For 16 crystals that contain silver, the mean nearest-neighbour distance and density were calculated with r2SCAN, using the unnamed code. The results are given in the following table. The mean atomic mass given in the table was not a result of the calculations but followed directly from the chemical formula.

| crystal | mean nearest-neighbour distance (Å) | density (g/cm³) | mean atomic mass (u) |
|---|---|---|---|
| ZnAgF3 (cubic perovskite) | 2.16 | 6.0 | 46.0 |
| Al3Ag (Pmmm) | 2.81 | 4.8 | 47.2 |
| AlAg2BS4 (I-4) | 2.14 | 4.3 | 47.7 |
| ZnAg2SiS4 (Pmn2_1) | 2.25 | 4.4 | 54.7 |
| AlCuAg (C2/m) | 2.64 | 7.5 | 66.1 |
| InAgS2 (Pna2_1) | 2.49 | 4.8 | 71.7 |
| InAgO (C2/m) | 2.16 | 6.7 | 79.6 |
| LiAg2Sn (P4/mmm) | 2.94 | 7.8 | 85.3 |
| CdAg2PbTeS3 (Cm) | 2.57 | 5.8 | 94.9 |
| AlGaAg2Te4 (I-4) | 2.68 | 5.6 | 102.9 |
| YAgSn (P6_3mc) | 2.89 | 7.3 | 105.2 |
| KEuAg5Pd5 (Cmm2) | 2.82 | 8.8 | 105.2 |
| Ag2AuPdSn2 (P4/nmm) | 2.75 | 10.8 | 126.1 |
| InAgAu2Sb (P3m1) | 2.81 | 10.9 | 147.7 |
| TaAg2Pt2 (Cm) | 2.74 | 16.1 | 157.4 |
| Ta3Ag (Cu3Au type) | 2.93 | 15.3 | 162.7 |

- Among these crystals, AlAg2BS4 had the lowest density (4.3 g/cm³) and TaAg2Pt2 the highest (16.1 g/cm³).
- Crystals with a higher mean atomic mass generally also had a higher density.
- This did not hold for AlGaAg2Te4 and AlCuAg. The mean atomic mass of AlGaAg2Te4, 102.9 u, exceeded that of AlCuAg, 66.1 u, but the density of AlGaAg2Te4 was lower, at 5.6 g/cm³ against 7.5 g/cm³.
- The heavier atoms of AlGaAg2Te4 were outweighed by the space they occupied, 30.7 Å³ per atom against 14.6 Å³ for AlCuAg, and this made AlGaAg2Te4 the less dense crystal.
- Averaged over the 4 crystals that contain sulfur, the density was 4.8 g/cm³, compared with 9.0 g/cm³ for the remaining crystals.